**Films that contain indium and their calculated ionisation energy, minimum direct gap and electron affinity**

For 9 films that contain indium, the table gives the ionisation energy, minimum direct gap and electron affinity as obtained from PBEsol calculations carried out with GPAW 26.7.0. Before these calculations, the structures were relaxed with a different method, PBE.

| crystal | crystal structure | film | ionisation energy (eV) | minimum direct gap (eV) | electron affinity (eV) |
|---|---|---|---|---|---|
| Ga2InAs3(010) | Imm2 | 6.2 Å | 4.9 | 0.90 | 4.748 |
| In2AsP(11-20) | R3m | 8.6 Å | 5.1 | 0.96 | 4.136 |
| InSb(110) | – | 12 Å, Sb at the surface | 4.5 | 0.54 | 3.918 |
| AlGa2InP4(010) | Cm | 4.0 Å | 5.8 | 2.11 | 3.802 |
| Ga2InAsP2(100) | Imm2 | 6.1 Å | 5.2 | 0.93 | 4.738 |
| GaInSb2(11-20) | P3m1 | 4.5 Å | 5.1 | 1.33 | 3.785 |
| In2SbP(11-20) | R3m | 8.9 Å | 4.9 | 0.83 | 4.058 |
| GaInAs2(11-20) | R3m | 4.2 Å | 5.3 | 1.69 | 3.745 |
| GaInBiAs(11-20) | R3m | 6.7 Å | 4.4 | 0.29 | 4.193 |

The ionisation energy ranges from 4.4 eV for GaInBiAs(11-20) to 5.8 eV for AlGa2InP4(010). On the whole, the minimum direct gap is larger where the ionisation energy is higher. Ga2InAsP2(100) and GaInSb2(11-20) show that the rule can fail. The ionisation energy is higher for Ga2InAsP2(100) (5.2 eV) than for GaInSb2(11-20) (5.1 eV), whereas the minimum direct gap is smaller for Ga2InAsP2(100) (0.93 eV) than for GaInSb2(11-20) (1.33 eV).